# Calculated density of states near the Fermi level, formation energy and Fermi velocity for crystals of space group R3m

For 9 crystals of space group R3m, PBEsol calculations in SIESTA yield the density of states near the Fermi level, formation energy and Fermi velocity shown in the table. The mean atomic mass column reflects the formula of each crystal, not a computed value.

```
crystal	DOS within 0.2 eV of the Fermi level (states/eV per atom)	mean atomic mass (u)	formation energy (eV/atom)	mean Fermi velocity (×10⁵ m/s)
Fe2AsI	0.940	78.4	0.214	2.2
SbTe3	0.625	126.1	0.062	7.6
AuSbTe2	0.566	143.5	-0.007	8.8
CuPtSeO	0.690	88.4	-0.120	3.9
TaNbSiC	0.664	78.5	-0.489	5.1
ZrPbPI	0.663	114.1	-0.629	2.4
GaCuO2	0.353	41.3	-1.202	1.8
AlAuO2	0.687	64.0	-1.351	1.0
AlCuO2	0.327	30.6	-1.704	1.3
```

- The Fermi velocity and the formation energy mostly increase together across the table.
- TaNbSiC and Fe2AsI go the other way. TaNbSiC has the higher Fermi velocity, 5.1 ×10⁵ m/s against 2.2 ×10⁵ m/s, and still its formation energy is lower, -0.489 eV/atom against 0.214 eV/atom.
- The mean formation energy is -1.094 eV/atom over the 4 crystals that contain oxygen and -0.170 eV/atom over the others.